Crystals of space group Fmm2: lattice parameter b, lattice parameter a and Poisson's ratio

The values in the following table are the lattice parameter b, lattice parameter a and Poisson's ratio of 6 crystals of space group Fmm2. I obtained them from PET-MAD-S 1.6+D3(BJ) calculations carried out in UPET.

| crystal | b (Å) | a (Å) | Poisson's ratio |
|---|---|---|---|
| Zn2GeSe2S2 | 7.93 | 7.7439 | 0.261 |
| Ga6Cu2AsP3Te4 | 8.04 | 8.0358 | 0.266 |
| ZnAl2P2I2 | 8.08 | 7.6964 | 0.230 |
| Zr2TiSnN4Cl4 | 8.08 | 6.9640 | 0.256 |
| AlGaIn2As2P2 | 8.14 | 8.0912 | 0.280 |
| Ga6Cu2As3PTe4 | 8.14 | 8.1303 | 0.268 |

The highest Poisson's ratio in the table belongs to AlGaIn2As2P2 (0.280), the lowest to ZnAl2P2I2 (0.230). A higher Poisson's ratio mostly goes with a larger lattice parameter a in this table. Compare Zr2TiSnN4Cl4 and ZnAl2P2I2. Although the Poisson's ratio of Zr2TiSnN4Cl4 (0.256) is higher than that of ZnAl2P2I2 (0.230), the lattice parameter a of Zr2TiSnN4Cl4 (6.9640 Å) is smaller than that of ZnAl2P2I2 (7.6964 Å). The 3 crystals that contain gallium have a mean Poisson's ratio of 0.271. The others average 0.249. Some of these crystals exist only on paper, and calculations like these do not show whether all of them can be made.